The table lists 6 crystals of space group I-4 that contain oxygen. For each crystal it gives the volume per atom, band gap and effective hole mass. All values were calculated with AM05 in VASP.

| crystal | volume per atom (Å³) | band gap (eV) | hole mass (mₑ) |
|---|---|---|---|
| K2BaGeO4 | 20.4 | 2.94 | 7.8 |
| CaZrTiPbO6 | 12.5 | 2.53 | 1.3 |
| LuYV2O8 | 11.5 | 2.55 | 2.1 |
| YV2InO8 | 11.4 | 1.96 | 2.3 |
| YV2GaO8 | 10.8 | 1.81 | 1.8 |
| YV2AlO8 | 10.5 | 2.02 | 1.7 |

The volume per atom mostly grows with the band gap. A few crystals may break this pattern. Compare LuYV2O8 with CaZrTiPbO6. The band gap is larger for LuYV2O8, at 2.55 eV against 2.53 eV. The volume per atom of LuYV2O8, 11.5 Å³, is nevertheless smaller than that of CaZrTiPbO6, 12.5 Å³.

In the series YV2AlO8 10.5 Å³, YV2GaO8 10.8 Å³, YV2InO8 11.4 Å³, one element moves down its group. The volume per atom increases every time. Of all crystals here, K2BaGeO4 has the largest volume per atom. Its value is 20.4 Å³. The smallest volume per atom is that of YV2AlO8, at 10.5 Å³.